## Computed values of electron affinity, ionisation energy and band gap for films that contain gallium

This table holds calculated electron affinity, ionisation energy and band gap for 17 films that contain gallium. I ran the calculations in SIESTA at the LDA level. Before the calculations, the crystal structures had been relaxed with PBE.

```
crystal             crystal structure    film  electron affinity (eV)  ionisation energy (eV)  band gap (eV)
GaIn2As3(11-20)                  P3m1   8.5 Å                   4.242                   5.107           0.87
Ga3InSb4(11-20)                   R3m   8.9 Å                   4.082                   4.672           0.59
Na2LiGaAs2(110)                  Cmce   4.6 Å                   3.050                   3.830           0.78
GaInAs2(11-20)                    R3m   8.4 Å                   4.202                   5.124           0.92
Al3GaSb3As(11-20)                 R3m   8.6 Å                   4.116                   4.958           0.84
CaGaGeH(11-20)                   P3m1  10.4 Å                   3.751                   4.259           0.51
AlGaO3(10-11)                     R-3  16.3 Å                   4.911                   7.301           2.39
Ga2InSbAs2(11-20)                P3m1   4.3 Å                   3.879                   5.207           1.33
GaAlN2(11-20)                     R3m   4.7 Å                   4.289                   5.585           1.30
Al2Ga3Sb2As3(100)               I-4m2   8.4 Å                   4.168                   4.885           0.72
GaSb(110)                 zinc blende  13.2 Å                   4.192                   4.588           0.40
Li2AlGaO4(010)                   C2/m   7.2 Å                   3.616                   6.145           2.53
InGaZnO4(11-20)                   R3m   6.7 Å                   5.167                   6.691           1.52
AlGaAsN(11-20)                    R3m   5.3 Å                   4.439                   4.945           0.51
GaCuSe2(110)                    I-42d   6.0 Å                   4.840                   5.652           0.81
GaAlAs2(100)                    P-4m2   6.1 Å                   4.976                   5.292           0.32
AlGa2In2As5(11-20)                R3m   4.2 Å                   3.807                   5.456           1.65
```

Of the crystals listed, Li2AlGaO4(010) has the largest band gap (2.53 eV) and GaAlAs2(100) the smallest band gap (0.32 eV). The band gap tends to grow with the ionisation energy, with some exceptions. The tendency does not hold for GaAlAs2(100) and Na2LiGaAs2(110). The ionisation energy of GaAlAs2(100) is higher (5.292 eV against 3.830 eV), but its band gap (0.32 eV) is smaller than that of Na2LiGaAs2(110) (0.78 eV). Compared with Ga2InSbAs2(11-20), GaCuSe2(110) is also out of line. Its ionisation energy is higher (5.652 eV against 5.207 eV), whereas its band gap is smaller (0.81 eV against 1.33 eV). The band gap of Ga2InSbAs2(11-20) is 1.33 eV and that of GaAlAs2(100) is 0.32 eV, although the ionisation energy of the two hardly differs (5.207 eV and 5.292 eV). A mean band gap of 2.15 eV is found for the 3 crystals that contain oxygen, against 0.82 eV for the remaining ones.